Listed here are 9 crystals that contain oxygen together with their minimum direct gaps, as calculated in VASP 6.6.1 at the HSE06 level. The crystal structures were relaxed beforehand with PBE. The mean atomic mass column is derived from the formula, not from the calculations.

<table>
<tr><th>crystal</th><th>structure</th><th>mean atomic mass (u)</th><th>minimum direct gap (eV)</th></tr>
<tr><td>CsAu3O2</td><td>P-3m1</td><td>126.0</td><td>3.2</td></tr>
<tr><td>KNaO</td><td>half-Heusler</td><td>26.0</td><td>3.2</td></tr>
<tr><td>TaNbAg2O6</td><td>R3</td><td>58.6</td><td>3.5</td></tr>
<tr><td>YTaO4</td><td>P-4m2</td><td>55.6</td><td>4.2</td></tr>
<tr><td>K3As5O9</td><td>P31m</td><td>37.4</td><td>4.2</td></tr>
<tr><td>Ca2TiSnO6</td><td>P4/mmm</td><td>34.3</td><td>4.6</td></tr>
<tr><td>ScAl3O6</td><td>P-3m1</td><td>22.2</td><td>5.8</td></tr>
<tr><td>Al2O3</td><td>R-3</td><td>20.4</td><td>7.5</td></tr>
<tr><td>CO2</td><td>R32</td><td>14.7</td><td>8.3</td></tr>
</table>

As a rule, though not always, a larger minimum direct gap comes with a lower mean atomic mass. The tendency does not hold for YTaO4 and KNaO. Although YTaO4 has a larger minimum direct gap (4.2 eV, against 3.2 eV for KNaO), its mean atomic mass of 55.6 u is higher than the 26.0 u of KNaO.